## Work function, surface energy and density of states near the Fermi level of films that contain nitrogen

The table lists the work function, surface energy and density of states near the Fermi level of 14 films that contain nitrogen. All values were calculated with PBE in GPAW 26.7.0.

| crystal | crystal structure | film | work function (eV) | surface energy (J/m²) | DOS within 0.2 eV of the Fermi level (states/eV per atom) |
|---|---|---|---|---|---|
| Ta2VCN2(010) | Amm2 | 4.5 Å | 4.043 | 3.197 | 0.836 |
| TaMoN2(11-20) | P6_3/mmc | 4.4 Å | 3.954 | 2.682 | 0.808 |
| HfTiN2(110) | P4/mmm | 4.4 Å | 2.629 | 1.365 | 0.558 |
| Ti3NbN4(100) | I4/mmm | 4.3 Å | 2.692 | 1.234 | 0.525 |
| Ta2NbN3(10-10) | P-62m | 8.9 Å | 4.446 | 3.115 | 0.524 |
| HfTi2N3(110) | I4/mmm | 8.7 Å | 2.468 | 1.335 | 0.486 |
| Zr2TiN3(110) | I4/mmm | 9.0 Å | 2.283 | 1.331 | 0.463 |
| Zr4Hf2C3N3(100) | C2/m | 4.9 Å | 3.284 | 3.237 | 0.463 |
| TiMoN2(10-10) | P-3m1 | 9.9 Å | 4.174 | 1.857 | 0.448 |
| Ti2NbN3(010) | Immm | 6.5 Å | 2.872 | 1.253 | 0.428 |
| ZrN(110) | rock salt | 9.8 Å | 2.769 | 2.526 | 0.374 |
| ZrTi2N3(001) | Immm | 9.3 Å | 3.352 | 2.675 | 0.370 |
| Ta3CN2(010) | Amm2 | 13.8 Å | 4.421 | 3.059 | 0.369 |
| HfN(001) | rock salt | 15.9 Å | 2.288 | 1.508 | 0.328 |

In most cases, a higher surface energy goes with a larger work function. There may be exceptions. Zr4Hf2C3N3(100) does not fit the trend when compared with TiMoN2(10-10). It has the higher surface energy of the two (3.237 J/m² and 1.857 J/m²). However, its work function is smaller (3.284 eV and 4.174 eV). The highest surface energy belongs to Zr4Hf2C3N3(100), with 3.237 J/m². The lowest surface energy belongs to Ti3NbN4(100), with 1.234 J/m².